# Crystals of space group P2_1/m that contain arsenic: formation energy, mean nearest-neighbour distance and band gap

We look at 6 crystals of space group P2_1/m that contain arsenic. Their formation energy, mean nearest-neighbour distance and band gap were calculated with PBEsol. The code was VASP. The mean atomic mass does not depend on the method. It follows from the formula.

```
crystal     formation energy (eV/atom)  mean nearest-neighbour distance (Å)  mean atomic mass (u)  band gap (eV)
NaAsH4O5                       -1.3297                                1.308                 16.54            3.9
Al2AsP                         -0.2192                                2.368                 39.96            0.4
Na2SnAsCO7                     -1.5735                                1.708                 30.30            0.0
CsAsH2O4                       -1.4473                                1.492                 34.23            3.9
Rb2AgAsO4                      -1.3740                                2.071                 52.22            1.4
BaNiPdAs2                      -0.7076                                2.586                 90.46            0.0
```

There is a tendency here. A larger mean nearest-neighbour distance mostly means a higher mean atomic mass. The tendency does not hold for Al2AsP and Rb2AgAsO4. The mean nearest-neighbour distance is 2.368 Å for Al2AsP and 2.071 Å for Rb2AgAsO4. The mean atomic mass is 39.96 u for Al2AsP and 52.22 u for Rb2AgAsO4, so lower for Al2AsP. Keep in mind that PBEsol usually gives band gaps smaller than the measured values.